In this section we turn to 9 point defects in crystals that contain sulfur, whose maximum atomic spin moment, maximum gap near the Fermi level and distance to the site's neighbours were calculated with PBEsol using VASP and are set out in the table below.

```
crystal  crystal structure                                                                defect  max. spin moment of an atom (μB)  max. gap near the Fermi level (eV)  mean distance to neighbours (Å)
MoS2                     –                                                       7.14% Cl, sheet                              0.23                                 1.6                             2.51
As2S3                    –                                     Cl-doped, sheet, cell of 20 atoms                              0.31                                 1.0                             2.75
CaMgS2                R-3m                                            Cu-doped, cell of 28 atoms                              0.39                                 2.2                             2.57
Cu2WS4                   –                                                       12.5% As, sheet                              0.20                                 1.1                             2.39
LiCSN               P6_3mc                                            Pb-doped, cell of 32 atoms                              0.24                                 2.5                             2.31
MgCdSeS                R3m                                             P-doped, cell of 28 atoms                              0.25                                 1.2                             2.53
Mg3Se2S               Imm2                                            Cu-doped, cell of 30 atoms                              0.33                                 2.0                             2.38
Tl3AsS3                R3m  Sn-doped, +1.6% biaxial strain in the (0001) plane, cell of 28 atoms                              0.20                                 0.5                             2.46
MgSO4                 Pnma                                                               6.25% N                              0.50                                 4.4                             1.56
```

A tendency can be seen between the two properties, in that a larger maximum atomic spin moment usually comes with a larger maximum gap near the Fermi level. The tendency does not hold everywhere. Compared with MoS2 with 7.14% Cl, Cl-doped As2S3 has the larger maximum atomic spin moment (0.31 μB against 0.23 μB) but a maximum gap near the Fermi level that is smaller, 1.0 eV against 1.6 eV. The 4 crystals that contain magnesium have a mean maximum atomic spin moment of 0.37 μB, whereas the others average 0.24 μB.